**Computed substitution energy, distance to the site's neighbours and change in volume per atom for point defects in crystals that contain arsenic**

Listed here are the substitution energy, distance to the site's neighbours and change in volume per atom of 13 point defects in crystals that contain arsenic. Each value was computed with PBE in Quantum ESPRESSO 7.5.

| crystal | crystal structure | defect | substitution energy (eV) | mean distance to neighbours (Å) | change in volume (%) |
|---|---|---|---|---|---|
| Al2AsP | R3m | Cd-doped, cell of 32 atoms | 1.615 | 2.61 | 1.18 |
| AlAs | zinc blende | Sb-doped, cell of 32 atoms | 0.822 | 2.63 | 1.59 |
| In4AsP3 | Pm | Ge-doped, cell of 32 atoms | 1.381 | 2.62 | 0.79 |
| Ti2GaAs3 | P-6m2 | Cd-doped, cell of 24 atoms | −0.186 | 2.93 | −1.52 |
| GaIn2As2P | P3m1 | Si-doped, cell of 24 atoms | 0.613 | 2.40 | −1.72 |
| BeSnAs2 | R3m | In-doped, cell of 28 atoms | 0.146 | 2.64 | −0.20 |
| GaIn3As2P2 | P-4m2 | Si-doped, cell of 32 atoms | 1.141 | 2.45 | 0.15 |
| AlGa2AsP2 | Imm2 | O-doped, cell of 30 atoms | −1.066 | 2.27 | −1.72 |
| Ga3In3As4P2 | C222 | Si-doped, cell of 24 atoms | 1.485 | 2.51 | 0.43 |
| AlBAs2 | R3m | Zn-doped, cell of 28 atoms | −1.215 | 2.47 | 2.34 |
| InAs | zinc blende | Al-doped, cell of 32 atoms | −0.394 | 2.52 | −1.44 |
| Al4As3P | P-43m | Sn-doped, cell of 32 atoms | 1.882 | 2.68 | 1.90 |
| Sn4As3P | Pm-3m | Sb-doped, cell of 32 atoms | 0.182 | 2.88 | 0.14 |

At 2.93 Å, the distance to the site's neighbours of Cd-doped Ti2GaAs3 is the largest here. The distance to the site's neighbours of O-doped AlGa2AsP2, 2.27 Å, is the smallest. The change in volume per atom does not follow the distance to the site's neighbours in any clear way.

The defects carry no charge. Atoms are exchanged with the pure elements in the energies given.